Below are the band gap and electron affinity of 6 films with (001) faces. All values come from PBE0@PBE calculations run in GPAW 26.7.0. Before these calculations, all structures had been relaxed with r2SCAN.

\begin{tabular}{lrrrr}
\hline
crystal & crystal structure & film & band gap (eV) & electron affinity (eV) \\
\hline
C(001) & Ia-3 & 6.7 Å, H-capped & 4.1 & 0.5 \\
BaCl2(001) & Pnma & 9.4 Å & 7.3 & 1.0 \\
MgO(001) & rock salt & 6.3 Å & 5.8 & 1.1 \\
TaNO(001) & C2/m & 12.8 Å & 3.7 & 3.5 \\
AgCl(001) & rock salt & 10.9 Å & 3.4 & 3.8 \\
SnO2(001) & P4\_2/mnm & 4.8 Å & 2.8 & 5.2 \\
\hline
\end{tabular}

The largest band gap in the table belongs to BaCl2(001), at 7.3 eV, and the smallest to SnO2(001), at 2.8 eV. Across the table, the band gap tends to be smaller in crystals whose electron affinity is larger. BaCl2(001) and C(001) go against this tendency. The electron affinity of BaCl2(001) is larger (1.0 eV against 0.5 eV), yet its band gap is larger: 7.3 eV against 4.1 eV.